For 18 crystals of space group P2_1/c, the table gives the mean nearest-neighbour distance, formation energy and minimum direct gap as calculated with r2SCAN using VASP.

| crystal | mean nearest-neighbour distance (Å) | formation energy (eV/atom) | minimum direct gap (eV) |
|---|---|---|---|
| Pb2O3 | 2.19 | -1.136 | 1.50 |
| CdP4 | 2.27 | -0.138 | 0.84 |
| SrBiO3 | 2.23 | -2.031 | 1.39 |
| NaTeHO4 | 1.62 | -1.217 | 3.04 |
| LuScAl2S6 | 2.36 | -1.597 | 1.47 |
| RbAuCl4 | 2.47 | -1.125 | 1.67 |
| BaBiO3 | 2.26 | -2.034 | 1.25 |
| NaHSO4 | 1.45 | -1.658 | 6.55 |
| GeTe2O6 | 1.88 | -1.382 | 4.53 |
| HfSnO4 | 2.06 | -2.870 | 3.33 |
| Bi2O3 | 2.16 | -1.317 | 2.92 |
| K2GeBr6 | 2.69 | -1.343 | 1.39 |
| CsSb | 3.36 | -0.613 | 0.84 |
| CuP2 | 2.21 | -0.173 | 1.04 |
| BaSnS2 | 2.71 | -1.510 | 2.10 |
| ZrSe2 | 2.67 | -1.474 | 1.00 |
| HfSe2 | 2.66 | -1.405 | 1.27 |
| NaHSeO4 | 1.55 | -1.171 | 4.43 |

For the 3 crystals that contain sodium, the mean minimum direct gap comes to 4.67 eV. For the others it comes to 1.77 eV. The mean nearest-neighbour distance mostly falls as the minimum direct gap rises across the table. One exception is BaSnS2. It has a larger minimum direct gap than CuP2, 2.10 eV against 1.04 eV, but a larger mean nearest-neighbour distance, 2.71 Å against 2.21 Å.